Results for crystals that contain germanium: volume per atom and bulk modulus

I calculated the volume per atom and bulk modulus of 7 crystals that contain germanium with PET-OMat-S, using UPET, and the values are collected below.

| crystal | volume per atom (Å³) | bulk modulus (GPa) |
|---|---|---|
| Ge5Se3S2 (R-3m) | 21.668 | 56 |
| ZrCo6NiGe5 (P-6m2) | 13.043 | 171 |
| SiGe2Sn3N8 (Cm) | 11.629 | 181 |
| SiGe3C (Cm) | 17.767 | 90 |
| LaGe2BiO6 (R-3m) | 18.864 | 62 |
| Ni4Pt4Si5Ge3 (Pm) | 14.350 | 153 |
| MnCr3Co4Ge4 (C2/m) | 12.245 | 168 |

In general, where the bulk modulus is higher, the volume per atom tends to be smaller. Compared with MnCr3Co4Ge4, ZrCo6NiGe5 has a higher bulk modulus (171 GPa against 168 GPa) and still a volume per atom that is larger (13.043 Å³ against 12.245 Å³). The volume per atom ranges from 11.629 Å³ for SiGe2Sn3N8 to 21.668 Å³ for Ge5Se3S2.